Table of band gaps, calculated with WC in Elk, covering 11 crystals of space group R3m. The crystal structures used here come from relaxations done with PBEsol. The column of mean atomic mass was worked out from the formulae, not calculated.

\begin{tabular}{lrr}
\hline
crystal & band gap (eV) & mean atomic mass (u) \\
\hline
ZnCdTe2 & 0.67 & 108 \\
MgGeN2 & 0.20 & 31 \\
AlGaAsP & 1.14 & 51 \\
TiSiC2 & 1.23 & 25 \\
LaAgNCl & 1.51 & 74 \\
GaAlN2 & 2.64 & 31 \\
CdHgSeS & 0.00 & 106 \\
LiNiSO & 0.00 & 28 \\
Zn2SeS & 1.38 & 60 \\
MgHgSe2 & 0.18 & 96 \\
GeTe & 0.41 & 100 \\
\hline
\end{tabular}

Between the band gap and the mean atomic mass there is no clear connection in this set. Mean band gap: 1.45 eV for the 3 crystals that contain nitrogen, 0.63 eV for the rest.